**Computed maximum zone-centre phonon frequency without LO shift and density of crystals that contain copper**

Below are maximum zone-centre phonon frequency without LO shift and density for 11 crystals that contain copper. Every value comes from MACE-MPA-0 calculations done in MACE 0.3.16. Whether every crystal listed here can actually be made is not settled by calculations like these, and some are known only on paper.

| crystal | structure | max. phonon at Γ, no LO shift (cm⁻¹) | density (g/cm³) |
|---|---|---|---|
| GaCuC2O6 | R-3 | 1329.71 | 4.17 |
| Mg4Cu4AsP3 | P-43m | 340.17 | 4.30 |
| CoCuSi4 | R-3m | 298.26 | 4.71 |
| Al2GaCu2 | P3m1 | 306.29 | 5.56 |
| InCuO | Cmme | 611.92 | 6.09 |
| LiCuSn | P6_3/mmc | 321.99 | 6.09 |
| Co2Cu3AgSn2 | R3m | 200.74 | 9.20 |
| In4Cu7Au | P2/m | 189.01 | 9.63 |
| CuRh2Sn | Heusler | 185.76 | 10.70 |
| Co2CuW | P3m1 | 233.97 | 11.94 |
| CuIr2 | I4/mmm | 207.21 | 17.98 |

- Range of maximum zone-centre phonon frequency without LO shift: from 185.76 cm⁻¹ for CuRh2Sn up to 1329.71 cm⁻¹ for GaCuC2O6.
- Sorting by density roughly reverses the order by maximum zone-centre phonon frequency without LO shift, with a higher density usually meaning a lower maximum zone-centre phonon frequency without LO shift.
- Not every pair follows the tendency. The density of InCuO is higher than that of CoCuSi4 (6.09 g/cm³ versus 4.71 g/cm³), while its maximum zone-centre phonon frequency without LO shift of 611.92 cm⁻¹ is higher than the 298.26 cm⁻¹ of CoCuSi4.
- One more exception: Co2CuW has a higher density than Co2Cu3AgSn2 (11.94 g/cm³ against 9.20 g/cm³), and yet its maximum zone-centre phonon frequency without LO shift of 233.97 cm⁻¹ is higher than Co2Cu3AgSn2's 200.74 cm⁻¹.